Electron affinity, minimum direct gap and ionisation energy for a set of films that contain magnesium

We ran HSE06 calculations in the unnamed code for 9 films that contain magnesium and report their electron affinity, minimum direct gap and ionisation energy in the following table.

```
crystal,crystal structure,film,electron affinity (eV),minimum direct gap (eV),ionisation energy (eV)
Mg2V2O7(110),C2/m,10.1 Å,4.02,4.6,8.64
Mg2AlAgS4(100),I-42m,14.2 Å,4.44,2.6,6.93
La2MgHfO6(11-20),R-3,8.6 Å,1.62,5.0,6.62
Mg2ZnSe2S(100),Cmc2_1,6.2 Å,2.90,3.5,6.42
Mg2Zn3TeSe4(11-20),R3m,6.2 Å,3.25,3.0,6.30
MgAg2GeTe4(100),I-42m,6.3 Å,3.75,2.2,5.94
MgHgTe2(110),I-42d,6.8 Å,3.53,2.2,5.77
BaMg2As2(11-20),P-3m1,6.7 Å,2.89,1.6,4.17
Mg2C(111),antifluorite,18.8 Å,1.75,1.5,3.26
```

At the top of the range in ionisation energy sits Mg2V2O7(110) with 8.64 eV, and at the bottom Mg2C(111) with 3.26 eV. The minimum direct gap and the ionisation energy broadly follow each other in this table: where one is larger, the other is mostly higher. An example that does not fit is Mg2ZnSe2S(100), whose minimum direct gap (3.5 eV) is larger than that of Mg2AlAgS4(100) (2.6 eV), although its ionisation energy (6.42 eV) is lower than that of Mg2AlAgS4(100) (6.93 eV).